## Table of Young's modulus, transverse speed of sound, formation energy and mean nearest-neighbour distance for crystals of space group C222

Here you find 19 crystals of space group C222 with their Young's modulus, transverse speed of sound, formation energy and mean nearest-neighbour distance, each calculated with MACE-MPA-0 in MACE 0.3.16.

```
crystal,Young's modulus (GPa),transverse speed of sound (km/s),formation energy (eV/atom),mean nearest-neighbour distance (Å)
Al8CoCu3,109,3.0,-0.238,2.4974
NiAuSn8,37,1.3,-0.091,2.7521
CoAgSn8,42,1.4,-0.015,2.7186
CoCuSn8,47,1.5,-0.017,2.7074
In8AuPd,19,0.9,-0.167,2.8224
Sn9Pb3O16,40,1.5,-1.362,2.1673
AlGaInSb2As,43,1.6,0.038,2.7742
Al8NiAgIr2,119,2.6,-0.441,2.5446
ZrHf3O8,117,2.4,-3.674,2.0750
MnFe2Ni5,228,3.3,-0.041,2.4929
V2Zn3Al3,130,3.0,-0.115,2.5962
CoAuSn8,48,1.5,-0.071,2.7201
CoNiSn8,62,1.7,-0.081,2.7014
Ta2NbGe6,288,3.4,-0.278,2.6942
Nb2MoSi6,365,5.0,-0.535,2.5707
Hf2WMoSi8,272,3.7,-0.363,2.5932
AlGa2In3As4P2,72,2.4,-0.310,2.5013
TiSn3O8,134,3.0,-2.101,2.0184
Nb2Al5Ga,273,4.6,-0.422,2.6708
```

In general, a higher Young's modulus goes with a higher transverse speed of sound in this table. The tendency breaks for Al8NiAgIr2 and Al8CoCu3. With 119 GPa against 109 GPa, the Young's modulus of Al8NiAgIr2 is higher, yet its transverse speed of sound (2.6 km/s) is lower than that of Al8CoCu3 (3.0 km/s). CoAuSn8 and AlGaInSb2As also break the trend: CoAuSn8 has the higher Young's modulus (48 GPa against 43 GPa), yet its transverse speed of sound is lower (1.5 km/s against 1.6 km/s). Split the table into the 3 crystals that contain niobium and the rest. The mean transverse speed of sound is 4.3 km/s in the first group and 2.2 km/s in the second. Of all entries, Nb2MoSi6 shows the highest transverse speed of sound (5.0 km/s) and In8AuPd the lowest (0.9 km/s). Take the series CoCuSn8 1.5 km/s, CoAgSn8 1.4 km/s, CoAuSn8 1.5 km/s: one element moves down its group, and the transverse speed of sound shows no uniform rise or fall.